**Computed effective electron mass, effective hole mass, mean nearest-neighbour distance and density for crystals that contain zinc**

For 16 crystals that contain zinc, the table gives the effective electron mass, effective hole mass, mean nearest-neighbour distance and density obtained from PBE calculations in VASP.

\begin{tabular}{lrrrr}
\hline
crystal & electron mass (mₑ) & hole mass (mₑ) & mean nearest-neighbour distance (Å) & density (g/cm³) \\
\hline
ZnCdHgS3 (P3m1) & 0.07 & 0.20 & 2.4655 & 5.40 \\
Zn3CdSe4 (Pmm2) & 0.08 & 0.20 & 2.5089 & 5.18 \\
Zn3HgSe2S2 (Cm) & 0.08 & 0.26 & 2.4430 & 5.47 \\
Zn4TeSe2S (I-42m) & 0.10 & 0.24 & 2.4405 & 5.00 \\
Zn2HgS3 (P6\_3mc) & 0.10 & 0.30 & 2.3908 & 5.31 \\
ZnGa2Se4 (I-42m) & 0.12 & 0.28 & 2.4669 & 4.97 \\
Zn8Se3S5 (P3m1) & 0.14 & 0.40 & 2.3841 & 4.45 \\
MgZn2CdSe2S2 (Cmm2) & 0.14 & 0.36 & 2.4491 & 4.23 \\
MgZn2CdO4 (R3m) & 0.16 & 0.58 & 2.0139 & 5.13 \\
MgZn2CdS4 (P3m1) & 0.18 & 0.53 & 2.3978 & 3.68 \\
Zn4SnS5 (R3m) & 0.19 & 1.01 & 2.4003 & 4.18 \\
MgZn5O6 (P-3m1) & 0.20 & 1.13 & 2.1568 & 6.13 \\
CaZn6O7 (Imm2) & 0.20 & 1.23 & 2.0172 & 4.95 \\
Y4MgZnSe8 (F-43m) & 0.22 & 0.41 & 2.6544 & 4.58 \\
MgZn2O3 (Cmc2\_1) & 0.24 & 0.77 & 1.9934 & 4.56 \\
Ba3ZnP2O (P4/mmm) & 0.48 & 0.36 & 2.4967 & 4.13 \\
\hline
\end{tabular}

At 0.48 mₑ, the effective electron mass of Ba3ZnP2O is the largest in the set. That of ZnCdHgS3, 0.07 mₑ, is the smallest. In general, a larger effective hole mass goes with a larger effective electron mass in this table. An exception is Zn4SnS5 against Ba3ZnP2O: Zn4SnS5 has the larger effective hole mass of the two (1.01 mₑ against 0.36 mₑ), yet its effective electron mass of 0.19 mₑ is smaller than that of Ba3ZnP2O (0.48 mₑ). Also at odds with the tendency are CaZn6O7 and MgZn2O3. With 1.23 mₑ against 0.77 mₑ, CaZn6O7 has the larger effective hole mass, while its effective electron mass is smaller (0.20 mₑ compared with 0.24 mₑ for MgZn2O3). Of the entries, 5 contain oxygen, and their mean effective electron mass is 0.26 mₑ, compared with 0.13 mₑ for the remaining crystals. It remains open from calculations of this kind whether all these crystals can be made, since some exist only on paper.